For 6 sheets that contain indium, the ionisation energy and electron affinity were calculated with PySCF at the PBE+D3 level. The results are given in the table. The crystal structures had been relaxed beforehand with PBE+D3(BJ).

```
crystal                  form  ionisation energy (eV)  electron affinity (eV)
GaInTe2          single layer                   5.383                    3.89
InTe                 3 layers                   4.814                    4.07
GaInSeS          single layer                   5.799                    4.44
InSe     parallel, Se over Se                   5.805                    4.59
InS              single layer                   6.526                    4.70
In2SeS               2 layers                   5.960                    4.80
```

A tendency is observed for the ionisation energy to be higher where the electron affinity is larger. A departure from this tendency is seen for InTe and GaInTe2. Although the electron affinity of InTe (4.07 eV) is larger than that of GaInTe2 (3.89 eV), its ionisation energy is lower, at 4.814 eV against 5.383 eV. For the 3 entries that contain sulfur, the ionisation energy averages 6.095 eV. The remaining entries average 5.334 eV.